Crystals of space group R3 that contain oxygen: lattice parameter a, longitudinal speed of sound and maximum atomic spin moment

Here we look at 6 crystals of space group R3 that contain oxygen. Their lattice parameter a, longitudinal speed of sound and maximum atomic spin moment were calculated in the unnamed plane-wave code with PBEsol, and the table below shows the results.

| crystal | a (Å) | longitudinal speed of sound (km/s) | max. spin moment of an atom (μB) |
|---|---|---|---|
| Ni3SO6 | 4.87 | 6.92 | 1.56 |
| Ni3SeO6 | 4.97 | 7.06 | 1.54 |
| GdGa3O6 | 5.21 | 6.09 | 6.83 |
| ScFeBi2O6 | 5.64 | 4.61 | 3.68 |
| LaScFeBiO6 | 5.65 | 5.27 | 3.67 |
| Gd3GaO6 | 5.65 | 5.20 | 6.86 |

The longitudinal speed of sound is highest for Ni3SeO6, at 7.06 km/s, and lowest for ScFeBi2O6, at 4.61 km/s. If you plot the longitudinal speed of sound against the lattice parameter a, most points follow a falling trend, so a larger lattice parameter a usually means a lower longitudinal speed of sound. You can see an exception in LaScFeBiO6 and ScFeBi2O6: LaScFeBiO6 has the larger lattice parameter a of the two, 5.65 Å compared with 5.64 Å, and still its longitudinal speed of sound (5.27 km/s) is higher than that of ScFeBi2O6 (4.61 km/s).